The table lists the surface energy, work function and mean nearest-neighbour distance of 20 films that contain silicon, as calculated with PBEsol in SIESTA 5.4.2.

```
crystal         crystal structure    film  surface energy (J/m²)  work function (eV)  mean nearest-neighbour distance (Å)
SiC(10-10)              NiAs type   4.9 Å                  3.082               5.777                               1.9810
Si3C(11-20)                   R3m   6.8 Å                  1.192               4.711                               1.9998
CoNiSiGe(110)              Pmc2_1   8.4 Å                  1.970               4.447                               2.2629
CoNiSi4(100)                 C2/m  18.5 Å                  1.585               4.874                               2.2903
AlCo2Si2(0001)              P-3m1  13.9 Å                  1.947               4.886                               2.3037
NiPtSi2(110)                 P4mm   9.2 Å                  1.092               4.804                               2.3512
TiNiSi2(001)                 Pmmn   4.8 Å                  1.405               3.805                               2.3623
CaNi2Si2(100)              I4/mmm   7.9 Å                  1.709               3.850                               2.3824
PtSi(010)                    Pnma   9.1 Å                  1.848               4.974                               2.3876
PdPtSi(100)                 I-4m2   4.0 Å                  1.688               5.192                               2.4189
TiSi(010)                    Pnma   5.5 Å                  2.241               3.971                               2.4421
Pt2SiSn(100)               Pmn2_1   3.6 Å                  1.246               4.317                               2.4564
TiVSi4(010)                  Amm2   3.5 Å                  2.382               4.426                               2.4808
TiSi2(001)                   Cmcm   5.4 Å                  2.015               4.360                               2.4933
TiPtSi2(100)               Pmn2_1   8.0 Å                  1.403               4.385                               2.5013
ZrTiSi2(100)               Pmn2_1   3.7 Å                  2.215               3.845                               2.5218
ZrTiSiGe(001)              P2_1/m  13.6 Å                  2.777               2.348                               2.5543
SrZn2Si2(010)                Imm2   8.9 Å                  0.934               3.258                               2.6079
Ti2ZnSi(110)                 Pmmm   4.5 Å                  2.014               4.353                               2.6290
SrCdSi3(100)                 I4mm   4.6 Å                  0.700               3.779                               2.6516
```

Of all entries, the mean nearest-neighbour distance is largest for SrCdSi3(100) (2.6516 Å) and smallest for SiC(10-10) (1.9810 Å). Crystals with a larger work function tend to have a smaller mean nearest-neighbour distance. This tendency is not followed by TiPtSi2(100) and TiNiSi2(001). Although TiPtSi2(100) has the larger work function (4.385 eV against 3.805 eV), its mean nearest-neighbour distance is larger (2.5013 Å against 2.3623 Å). PdPtSi(100) and CoNiSiGe(110) also depart from the tendency. Although a larger work function is found for PdPtSi(100) (5.192 eV against 4.447 eV), its mean nearest-neighbour distance is larger, with 2.4189 Å against 2.2629 Å for CoNiSiGe(110).